Ionisation energy and band gap in a set of films that contain antimony

This brief collects calculated values of ionisation energy and band gap for 18 films that contain antimony. All calculations were done with HSE06@PBE in GPAW. Before these calculations, all structures were relaxed with r2SCAN.

\begin{tabular}{lrrrr}
\hline
crystal & crystal structure & film & ionisation energy (eV) & band gap (eV) \\
\hline
Ga3Sb2P(010) & Imm2 & 18.7 Å & 4.8 & 0.8 \\
AlGaSbAs(11-20) & P3m1 & 6.3 Å & 5.4 & 1.0 \\
GaAlSb2(010) & Pmc2\_1 & 22.5 Å & 4.9 & 1.1 \\
Na3Sb(0001) & P6\_3/mmc & 9.5 Å & 3.1 & 1.1 \\
Li9Bi2Sb(001) & Immm & 14.0 Å & 4.1 & 1.3 \\
Al2SbP(11-20) & P3m1 & 18.4 Å & 4.9 & 1.3 \\
Sb2O3(001) & Pccn & 5.4 Å & 6.5 & 1.4 \\
AlSb(110) & zinc blende & 8.7 Å & 5.2 & 1.4 \\
AlInSbP(11-20) & P3m1 & 6.4 Å & 5.5 & 1.4 \\
Al2SbAs(110) & – & 9 Å, As at the surface & 5.3 & 1.5 \\
AlIn2Sb3(100) & I-4m2 & 4.6 Å & 5.2 & 1.6 \\
AlGa2Sb3(11-20) & P3m1 & 4.4 Å & 5.2 & 1.7 \\
Al5SbAs3P(010) & Cm & 8.1 Å & 5.7 & 1.8 \\
Al2GaSbAs2(100) & I-4m2 & 4.2 Å & 5.4 & 1.9 \\
Al6SbAs3P2(010) & Cm & 18.2 Å & 5.5 & 2.0 \\
Al4GaSb4As(010) & Cm & 4.3 Å & 5.5 & 2.1 \\
Na3SbS4(001) & I-43m & 10.7 Å & 7.0 & 3.2 \\
BSbO4(100) & I-4 & 12.0 Å & 7.7 & 4.2 \\
\hline
\end{tabular}

In most cases, a crystal whose band gap is larger also has a higher ionisation energy. The trend does not hold for Al2GaSbAs2(100) and Sb2O3(001). Although Al2GaSbAs2(100) has a larger band gap (1.9 eV versus 1.4 eV), its ionisation energy is lower, at 5.4 eV compared with 6.5 eV. AlGa2Sb3(11-20) and AlInSbP(11-20) likewise depart from the pattern. The band gap is larger for AlGa2Sb3(11-20) (1.7 eV) than for AlInSbP(11-20) (1.4 eV), whereas the ionisation energy is lower for AlGa2Sb3(11-20) (5.2 eV) than for AlInSbP(11-20) (5.5 eV). At 4.2 eV, the band gap of BSbO4(100) is the largest in the set. At the other end is Ga3Sb2P(010), with 0.8 eV.